# Table of volume per atom and lattice parameter c for crystals of space group P-31m

Calculated values only: volume per atom and lattice parameter c of 16 crystals of space group P-31m, obtained with the unnamed plane-wave code at the rVV10 level.

```
crystal   volume per atom (Å³)  c (Å)
AlSnTe3                   33.3  7.302
InGeTe3                   33.0  7.156
AlGeTe3                   30.8  7.145
GeBiTe3                   34.9  7.139
ScSiTe3                   31.1  7.127
AlSiTe3                   29.9  7.120
GaGeTe3                   31.0  7.091
Ge2Te3                    30.8  7.029
AlPbTe3                   33.0  6.691
ScSiSe3                   24.9  6.673
VMoI6                     35.0  6.470
ScSiS3                    21.7  6.385
ScVBr6                    29.3  6.383
HfTi2Se6                  23.6  6.115
VMoBr6                    28.0  6.111
VMoCl6                    23.6  5.839
```

The volume per atom ranges from 21.7 Å³ for ScSiS3 to 35.0 Å³ for VMoI6. The volume per atom mostly follows the lattice parameter c: the larger the one, the larger the other, with some exceptions. Not every pair fits. AlGeTe3 has 7.145 Å for the lattice parameter c and VMoI6 has 6.470 Å, but the volume per atom of AlGeTe3 (30.8 Å³) is smaller than that of VMoI6 (35.0 Å³). AlPbTe3 and ScSiSe3 have nearly the same lattice parameter c (6.691 Å and 6.673 Å) but clearly different volumes per atom: 33.0 Å³ and 24.9 Å³. Averaged over the 9 crystals that contain tellurium, the volume per atom is 32.0 Å³, against 26.6 Å³ for the rest. Going down the group, with one element exchanged at each step, the volume per atom rises every time: AlGeTe3 30.8 Å³, GaGeTe3 31.0 Å³, InGeTe3 33.0 Å³.